Crystals of space group P-42m compared by lattice parameter a and formation energy

The table below lists the lattice parameter a and formation energy of 7 crystals of space group P-42m, calculated with PBE+D3(BJ) in SIESTA 5.4.2.

<table>
<tr><th>crystal</th><th>a (Å)</th><th>formation energy (eV/atom)</th></tr>
<tr><td>Ga4SbAsP2</td><td>5.71</td><td>-0.260</td></tr>
<tr><td>AlIn7As8</td><td>6.09</td><td>-0.227</td></tr>
<tr><td>In4SbAsP2</td><td>6.14</td><td>-0.125</td></tr>
<tr><td>CaZn6CdS8</td><td>5.58</td><td>-0.964</td></tr>
<tr><td>AlIn7N8</td><td>4.96</td><td>-0.262</td></tr>
<tr><td>MgZn6CdS8</td><td>5.51</td><td>-0.922</td></tr>
<tr><td>AlIn7P8</td><td>5.87</td><td>-0.235</td></tr>
</table>

Lattice parameter a and formation energy tend to rise together here, with some exceptions. Compare CaZn6CdS8 with AlIn7N8. The lattice parameter a of CaZn6CdS8 is larger (5.58 Å against 4.96 Å), yet its formation energy (-0.964 eV/atom) is lower than that of AlIn7N8 (-0.262 eV/atom). At the top of the formation energy range sits In4SbAsP2 with -0.125 eV/atom. At the bottom is CaZn6CdS8 with -0.964 eV/atom. Of the crystals in the table, 4 contain indium. Their mean formation energy is -0.212 eV/atom, compared with -0.715 eV/atom for the remainder.